**Crystals that contain selenium and their band gaps**

For 7 crystals that contain selenium, this entry gives band gaps as obtained from r2SCAN+D3(BJ) calculations in GPAW. Structural relaxation preceded these calculations and was done with rev-vdW-DF2. The column of mean atomic masses is taken from the formulas and not from the calculations.

| crystal | mean atomic mass (u) | band gap (eV) |
|---|---|---|
| Al2SeS (R3m) | 41 | 1.6 |
| P2TeSeS (C2/m) | 60 | 0.7 |
| Ga2SeS (R3m) | 63 | 1.6 |
| Ga4In4Se7S (Pm) | 83 | 0.9 |
| In2SeS (R3m) | 85 | 0.9 |
| Ga4Tl4Se7S (Pm) | 105 | 0.3 |
| Bi2TeSeS (C2/m) | 131 | 0.5 |

The mean atomic mass and the band gap mostly move in opposite directions in this table. Against the trend, Ga4In4Se7S combines a higher mean atomic mass than P2TeSeS (83 u versus 60 u) with a larger band gap (0.9 eV versus 0.7 eV).